## Films with (110) faces: density of states near the Fermi level and maximum atomic spin moment

In this section we compare 6 films with (110) faces. With PW91 in VASP, we calculate their density of states near the Fermi level and maximum atomic spin moment, which the table lists. The calculations use crystal structures that we relax beforehand with PBE.

```
crystal            crystal structure                     film  DOS within 0.2 eV of the Fermi level (states/eV per atom)  max. spin moment of an atom (μB)
ScTaCo2(110)                  P4/mmm                   13.1 Å                                                       0.95                              0.00
TiMnCo2(110)                 Heusler                    6.2 Å                                                       0.93                              3.39
NiMoSi(110)                        –  10 Å, Mo at the surface                                                       1.20                              0.81
VCo2Si(110)                  Heusler                    8.0 Å                                                       0.85                              0.87
CrAu4(110)                      I4/m                    4.6 Å                                                       0.55                              3.65
Nb2Ni5Mo3Si5(110)                  –  10 Å, Nb at the surface                                                       0.99                              0.71
```

The highest density of states near the Fermi level we find is that of NiMoSi(110), 1.20 states/eV per atom, and the lowest density of states near the Fermi level is that of CrAu4(110), 0.55 states/eV per atom. Crystals with a higher density of states near the Fermi level tend to have a smaller maximum atomic spin moment. Compared with ScTaCo2(110), NiMoSi(110) goes against the trend. It has a higher density of states near the Fermi level, 1.20 states/eV per atom instead of 0.95 states/eV per atom, and still its maximum atomic spin moment of 0.81 μB is larger than the 0.00 μB of ScTaCo2(110). For the density of states near the Fermi level, we find a mean of 1.01 states/eV per atom among the 3 crystals that contain silicon and a mean of 0.81 states/eV per atom among the others.